### A table of formation energy and band gap for crystals of space group Pnma that contain fluorine

For 6 crystals of space group Pnma that contain fluorine I computed the formation energy and band gap with r2SCAN in the unnamed code. The table gives the results.

```
crystal	formation energy (eV/atom)	band gap (eV)
V2GeO4F2	-2.5726	0.000
Ni2GeO4F2	-1.5638	0.210
Cr2GeO4F2	-2.4569	2.394
Al2GeO4F2	-3.0406	5.230
NaMgF3	-3.5121	8.040
CaF2	-4.2105	8.727
```

The formation energy and the band gap tend to run against each other: a higher formation energy mostly comes with a smaller band gap. Ni2GeO4F2 and V2GeO4F2 go against this. Ni2GeO4F2 has the higher formation energy of the two (−1.5638 eV/atom against −2.5726 eV/atom), but its band gap of 0.210 eV is larger than the 0.000 eV of V2GeO4F2. The band gap ranges from 0.000 eV for V2GeO4F2 to 8.727 eV for CaF2.